**Computed density of states near the Fermi level and work function of selected films that contain germanium**

This table contains 10 films that contain germanium together with their density of states near the Fermi level and work function, each calculated with PBE as implemented in CP2K 2026.2. The structures used in these calculations had previously been relaxed with PBEsol.

| crystal | crystal structure | film | DOS within 0.2 eV of the Fermi level (states/eV per atom) | work function (eV) |
|---|---|---|---|---|
| NiPdGe(100) | Pmn2_1 | 3.9 Å | 0.884 | 4.60 |
| TiVGe2(100) | Imm2 | 6.4 Å | 0.869 | 3.87 |
| ZrSiGe(001) | C2/c | 6.8 Å | 0.705 | 3.72 |
| TaSiGe(001) | C2 | 13.3 Å | 0.534 | 4.41 |
| TiPdGe(10-10) | P-62m | 18.9 Å | 0.505 | 4.29 |
| Ni4PdSi2Ge(100) | – | 9 Å, Pd at the surface | 0.504 | 4.84 |
| LaPtGe(110) | I4_1md | 4.5 Å | 0.503 | 2.90 |
| Ni2SiGe(100) | Pmn2_1 | 6.7 Å | 0.428 | 4.74 |
| CdCuGe(010) | Ima2 | 12.7 Å | 0.417 | 4.18 |
| NiRuGe2(001) | P2_1/m | 18.9 Å | 0.402 | 4.50 |

Of the crystals in the table, Ni4PdSi2Ge(100) has the largest work function (4.84 eV) and LaPtGe(110) the smallest work function (2.90 eV). No clear relation between the density of states near the Fermi level and the work function is apparent in this table. Although the density of states near the Fermi level of TiPdGe(10-10) (0.505 states/eV per atom) is close to that of LaPtGe(110) (0.503 states/eV per atom), their work function differs markedly: 4.29 eV against 2.90 eV.